# Calculated lattice parameter a and density of crystals of the Cu3Au type that contain iridium

For 14 crystals of the Cu3Au type that contain iridium, we calculated the lattice parameter a and density with r2SCAN in VASP, and the results are collected in the table below. Only the mean atomic mass is derived from the formula, not from the calculations.

```
crystal  mean atomic mass (u)  a (Å)  density (g/cm³)
CoIr3                  158.90  3.767            19.75
InIr3                  172.87  3.961            18.48
Ir3Pb                  195.96  4.023            19.98
CuIr3                  160.05  3.808            19.25
CrIr3                  157.16  3.813            18.82
GaIr3                  161.60  3.853            18.76
ScIr3                  155.40  3.927            17.05
Rh3Ir                  125.24  3.816            14.97
AlIr3                  150.91  3.837            17.74
TiIr3                  156.13  3.857            18.07
Cu3Ir                   95.71  3.663            12.94
TaIr3                  189.40  3.905            21.13
NbIr3                  167.39  3.904            18.68
RhIr3                  169.89  3.839            19.94
```

The density ranges from 12.94 g/cm³ for Cu3Ir to 21.13 g/cm³ for TaIr3. A higher density is, for most entries, accompanied by a higher mean atomic mass.

Exceptions do occur. CoIr3 has a higher density than InIr3 (19.75 g/cm³ against 18.48 g/cm³), yet its mean atomic mass is lower (158.90 u against 172.87 u). In the comparison between InIr3 and CoIr3, the heavier atoms of InIr3 are more than offset by the room they take up: 15.54 Å³ per atom against 13.36 Å³. Density being mean atomic mass divided by volume per atom, InIr3 is the less dense crystal. For AlIr3 17.74 g/cm³, GaIr3 18.76 g/cm³, InIr3 18.48 g/cm³, the steps down the group change the density in both directions.